Listed are 8 gallium-doped crystals that contain boron and their distance to the site's neighbours, density of states near the Fermi level, change in volume per atom and substitution energy. The calculations used HSE06 and were carried out in the unnamed plane-wave code.

| crystal | crystal structure | defect | mean distance to neighbours (Å) | DOS within 0.4 eV of the Fermi level (states/eV per atom) | change in volume (%) | substitution energy (eV) |
|---|---|---|---|---|---|---|
| Ru2B3 | P6_3/mmc | Ga-doped, cell of 40 atoms | 2.321 | 0.2 | 2.7 | 2.20 |
| B13C2 | R-3m | Ga-doped, cell of 60 atoms | 2.116 | 0.1 | 2.2 | 2.02 |
| YB6 | Pm-3m | Ga-doped, cell of 28 atoms | 2.006 | 0.1 | 6.6 | 3.55 |
| VB2 | P6/mmm | Ga-doped, cell of 24 atoms | 1.926 | 0.3 | 5.9 | 4.65 |
| YB4 | P4/mbm | Ga-doped, cell of 40 atoms | 1.965 | 0.1 | 4.2 | 5.08 |
| NbB | Cmcm | Ga-doped, cell of 28 atoms | 2.107 | 0.2 | 3.2 | 2.62 |
| W2B | I4/mcm | Ga-doped, cell of 24 atoms | 2.475 | 0.4 | 3.0 | 2.58 |
| ZrB2 | P6/mmm | Ga-doped, cell of 24 atoms | 2.007 | 0.1 | 4.5 | 2.92 |

The substitution energy mostly runs against the distance to the site's neighbours. A larger distance to the site's neighbours usually comes with a lower substitution energy. Compare Ga-doped W2B with Ga-doped B13C2. With 2.475 Å against 2.116 Å, Ga-doped W2B has the larger distance to the site's neighbours. Its substitution energy, however, is higher, at 2.58 eV against 2.02 eV. All defects here are neutral, and their energies refer to exchange of atoms with the pure elements.